# Computed Fermi velocities for a set of crystals with the fluorite structure

For 13 crystals with the fluorite structure, the Fermi velocities were calculated with PBEsol, using Quantum ESPRESSO. The table collects the results. The mean atomic mass is not a calculated result. It follows directly from the formula.

| crystal | mean Fermi velocity (×10⁵ m/s) | mean atomic mass (u) |
|---|---|---|
| NiAs2 | 5.5 | 70 |
| TaH2 | 5.5 | 61 |
| NbH2 | 5.4 | 32 |
| SnS2 | 4.4 | 61 |
| FeSi2 | 4.2 | 37 |
| CO2 | 4.1 | 15 |
| NiMo2 | 3.6 | 84 |
| VH2 | 3.6 | 18 |
| CrH2 | 3.3 | 18 |
| TiS2 | 2.6 | 37 |
| ZrBr2 | 1.7 | 84 |
| ZrCl2 | 1.6 | 54 |
| BaO2 | 1.2 | 56 |

In this table, the mean atomic mass and the Fermi velocity show no clear relation.